### Crystals of space group Pmm2 that contain copper: lattice parameter a, Fermi velocity, density of states near the Fermi level and lattice parameter b

The table lists the lattice parameter a, Fermi velocity, density of states near the Fermi level and lattice parameter b of 7 crystals of space group Pmm2 that contain copper, calculated with optB86b-vdW in VASP.

```
crystal    a (Å)  mean Fermi velocity (×10⁵ m/s)  DOS within 0.2 eV of the Fermi level (states/eV per atom)   b (Å)
TiNbCu2   2.7212                             3.8                                                       0.73  4.6323
TiTaCu2   2.7262                             3.8                                                       0.67  4.5986
TiCu2W    2.6555                             3.8                                                       0.80  4.5449
TiVCu2    2.6111                             3.4                                                       0.78  4.5241
TaAlCoCu  2.7280                             3.3                                                       0.67  3.8789
TiAlCoCu  2.6634                             3.1                                                       0.77  3.8681
HfAlCoCu  2.8334                             3.7                                                       0.69  3.7788
```

The density of states near the Fermi level and the lattice parameter a tend to move in opposite directions: a higher density of states near the Fermi level usually comes with a smaller lattice parameter a. The tendency does not hold for HfAlCoCu and TiTaCu2. Although HfAlCoCu has a higher density of states near the Fermi level (0.69 states/eV per atom against 0.67 states/eV per atom), its lattice parameter a is larger than that of TiTaCu2 (2.8334 Å against 2.7262 Å). Calculations of this kind do not show whether all of these crystals can be made, and some of them exist only on paper.